**Comparison of films with (11-20) faces that contain sulfur by electron affinity, ionisation energy and band gap**

We calculated the electron affinity, ionisation energy and band gap of 8 films with (11-20) faces that contain sulfur with HSE06@PBE in GPAW and list the results below. All structures were first relaxed with PBEsol and then used for these calculations.

```
crystal           crystal structure    film  electron affinity (eV)  ionisation energy (eV)  band gap (eV)
NaBiS2(11-20)                  R-3m   6.0 Å                     3.8                   4.840            1.0
Pb3TeSeS(11-20)                P3m1  10.9 Å                     3.8                   4.835            1.0
Mg2SeS(11-20)                  R-3m   9.4 Å                     3.4                   5.490            2.1
MgZn2HgS4(11-20)               P3m1   3.9 Å                     3.4                   6.903            3.5
MgZn2CdS4(11-20)               P3m1   7.8 Å                     3.4                   6.874            3.5
MgZnS2(11-20)                   R3m   7.8 Å                     3.1                   7.045            4.0
MgZn3S4(11-20)                 P3m1   3.8 Å                     2.9                   7.242            4.4
CsLuS2(11-20)              P6_3/mmc   5.9 Å                     1.6                   4.496            2.9
```

The electron affinity broadly decreases as the band gap increases across the table. Compared with CsLuS2(11-20), MgZnS2(11-20) has a larger band gap (4.0 eV against 2.9 eV) but a larger electron affinity (3.1 eV against 1.6 eV), contrary to the trend.